Let's look at 18 point defects in crystals that contain cadmium. We use VASP with PBEsol to calculate their change in volume per atom and maximum gap near the Fermi level, and the table sums them up.

| crystal | crystal structure | defect | change in volume (%) | max. gap near the Fermi level (eV) |
|---|---|---|---|---|
| SrCd2As2 | P-3m1 | Li-doped, cell of 30 atoms | -0.813 | 0.268 |
| CdSnO3 | R32 | Al-doped, cell of 30 atoms | -2.630 | 0.274 |
| Cd3Se2S | P3m1 | 8.33% Br | 1.761 | 0.378 |
| Zn3CdTe2S2 | Cmm2 | 12.5% As | -1.687 | 0.454 |
| Cd4Se3S | P-43m | In-doped, cell of 32 atoms | 1.141 | 0.470 |
| MgCd3O4 | P-43m | 16.7% Y | 1.773 | 0.493 |
| Cd3TeO6 | P2_1/c | 8.33% In | 0.964 | 0.522 |
| ZnCdSeS | P3m1 | I-doped, cell of 36 atoms | 3.838 | 0.605 |
| ZnCd2Se2S | Cm | 16.7% Cu | -0.741 | 0.610 |
| Cd2As3I | C2/c | 16.7% Se | -1.884 | 0.619 |
| CdSe | wurtzite | Lu-doped, cell of 36 atoms | 1.609 | 0.644 |
| CdPbS2 | Pmn2_1 | 25% Bi | -1.007 | 0.684 |
| CdGeP2 | I-42d | Sn-doped, cell of 32 atoms | 1.614 | 0.744 |
| In2CdO4 | spinel | Al-doped, cell of 28 atoms | -2.359 | 0.887 |
| CaCd2P2 | P-3m1 | Na-doped, cell of 30 atoms | 0.040 | 0.905 |
| RbCdH2I3O | Cc | N-doped, cell of 32 atoms | -0.670 | 1.303 |
| CsCdBr3 | P6_3/mmc | In-doped, cell of 30 atoms | 1.116 | 1.732 |
| CsCdF3 | cubic perovskite | Rb-doped, cell of 40 atoms | -0.429 | 3.169 |

Rb-doped CsCdF3 has the largest maximum gap near the Fermi level in the table, 3.169 eV, and Li-doped SrCd2As2 has the smallest, 0.268 eV. If we plot change in volume per atom against maximum gap near the Fermi level for these crystals, we get no clear pattern.